This table holds calculated net spin moment per atom and mean nearest-neighbour distance for 10 films with (100) faces. The calculations used PBEsol as implemented in Quantum ESPRESSO 7.5.

```
crystal	crystal structure	film	net moment per atom (μB)	mean nearest-neighbour distance (Å)
LiMnPO4(100)	I-4	4.8 Å	0.71	1.663
TiCrO4(100)	Cmmm	6.4 Å	0.33	1.811
TaVO4(100)	Cmmm	9.8 Å	0.29	1.915
FeCoB2(100)	Pmn2_1	4.5 Å	0.36	1.931
CoF2(100)	rutile	4.6 Å	1.00	1.948
SrFe2O3(100)	Cmmm	7.7 Å	1.00	1.988
Al2Fe3Si3(100)	P-1	8.4 Å	0.22	2.295
Mn2NiSi(100)	I-4m2	3.6 Å	1.97	2.345
MnCuAs(100)	P4/nmm	8.9 Å	1.05	2.415
K2Ni2Au(100)	–	7 Å, Ni at the surface	0.29	2.720
```

Of all entries, K2Ni2Au(100) shows the largest mean nearest-neighbour distance (2.720 Å) and LiMnPO4(100) the smallest mean nearest-neighbour distance (1.663 Å). The net spin moment per atom and the mean nearest-neighbour distance show no consistent connection here.